**The maximum zone-centre phonon frequency without LO shift, formation energy and volume per atom of crystals of space group Cm**

For 13 crystals of space group Cm, the maximum zone-centre phonon frequency without LO shift, formation energy and volume per atom come from calculations with PET-OMat-S in UPET 0.3.1. The table collects them.

```
crystal      max. phonon at Γ, no LO shift (cm⁻¹)  formation energy (eV/atom)  volume per atom (Å³)
Sn7Te3Se3S                                  176.7                       -0.36                29.997
HfTaSi3Ge                                   403.4                       -0.37                16.133
Si10GePb                                    482.7                        0.13                22.026
HfCrAs4                                     283.9                       -0.34                17.842
Al3Ga2As2N3                                 678.7                       -0.54                14.978
Ti2Nb3CrN6                                  603.7                       -1.13                10.247
K3Na3Cu6As4                                 287.4                       -0.28                22.831
SiC11                                      1258.2                        0.29                 6.493
Au3SiSn3                                    245.0                       -0.08                23.445
GePb6C5                                     491.6                        1.30                21.208
MgZnCd2Te4                                  243.1                       -0.56                34.133
Ga3InAsN3                                   566.8                       -0.08                15.469
GeSn3Pb4                                    176.5                        0.18                38.284
```

- At the top of the range in maximum zone-centre phonon frequency without LO shift is SiC11, with 1258.2 cm⁻¹. At the bottom is GeSn3Pb4, with 176.5 cm⁻¹.
- The maximum zone-centre phonon frequency without LO shift and the volume per atom tend to move in opposite directions. A higher maximum zone-centre phonon frequency without LO shift usually comes with a smaller volume per atom.
- Compare Si10GePb with HfCrAs4. The maximum zone-centre phonon frequency without LO shift is 482.7 cm⁻¹ for Si10GePb and 283.9 cm⁻¹ for HfCrAs4. The volume per atom is 22.026 Å³ for Si10GePb and 17.842 Å³ for HfCrAs4, so it is larger for the crystal with the higher maximum zone-centre phonon frequency without LO shift.
- Of the crystals in the table, 3 contain tin. They average 199.4 cm⁻¹ in maximum zone-centre phonon frequency without LO shift. The remaining crystals average 530.0 cm⁻¹.